**Table of maximum zone-centre phonon frequency without LO shift and volume per atom for crystals that contain gallium**

For 17 crystals that contain gallium, the table gives the maximum zone-centre phonon frequency without LO shift and volume per atom as calculated with AM05 in SIESTA. The mean atomic mass comes from the formula, not from the calculations.

```
crystal             max. phonon at Γ, no LO shift (cm⁻¹)  mean atomic mass (u)  volume per atom (Å³)
GaIn2Sb3 (P3m1)                                   207.60                 110.8                  33.4
Mg2GaAgTe4 (I-42m)                                268.56                  92.1                  32.2
Ga2BiAs (P-4m2)                                   226.10                 105.8                  27.7
GaCuBTe4 (I-4)                                    549.68                  93.5                  25.9
Ga2SbP (P-4m2)                                    324.50                  73.0                  24.7
GaAs (wurtzite)                                   267.35                  72.3                  23.2
Ga2AsP (R3m)                                      351.93                  61.3                  21.8
GaBSbAs (P3m1)                                    709.12                  69.3                  19.9
NaGa4 (I4/mmm)                                    256.57                  60.4                  19.8
AlGa4 (P4/nbm)                                    284.86                  61.2                  18.5
ZnGa4 (P4/nbm)                                    212.47                  68.9                  17.7
Zn3GaN (Pm-3m)                                    457.56                  56.0                  13.9
GaN (zinc blende)                                 539.26                  41.9                  11.5
GaCuO2 (P6_3/mmc)                                 740.71                  41.3                  11.1
Ga2O3 (R3m)                                       677.23                  37.5                  10.5
GaBN2 (P3m1)                                     1064.41                  27.1                   8.6
GaBN2 (P-4m2)                                     946.66                  27.1                   8.4
```

Crystals with a higher maximum zone-centre phonon frequency without LO shift tend to have a lower mean atomic mass. The tendency does not hold for GaCuBTe4 and NaGa4: the maximum zone-centre phonon frequency without LO shift of GaCuBTe4 is higher (549.68 cm⁻¹ against 256.57 cm⁻¹), but its mean atomic mass, 93.5 u, is higher than that of NaGa4, 60.4 u.

The comparison of Mg2GaAgTe4 with ZnGa4 runs counter to the tendency as well: a higher maximum zone-centre phonon frequency without LO shift, 268.56 cm⁻¹ as opposed to 212.47 cm⁻¹, goes with a mean atomic mass that is higher, 92.1 u as opposed to 68.9 u. The 4 crystals that contain boron have a mean maximum zone-centre phonon frequency without LO shift of 817.47 cm⁻¹, the others one of 370.36 cm⁻¹. Of the crystals listed, GaBN2 (P3m1) has the highest maximum zone-centre phonon frequency without LO shift, at 1064.41 cm⁻¹, and GaIn2Sb3 the lowest maximum zone-centre phonon frequency without LO shift, at 207.60 cm⁻¹. The maximum zone-centre phonon frequency without LO shift hardly separates GaCuBTe4 from GaN, at 549.68 cm⁻¹ and 539.26 cm⁻¹, while the mean atomic mass does, at 93.5 u and 41.9 u.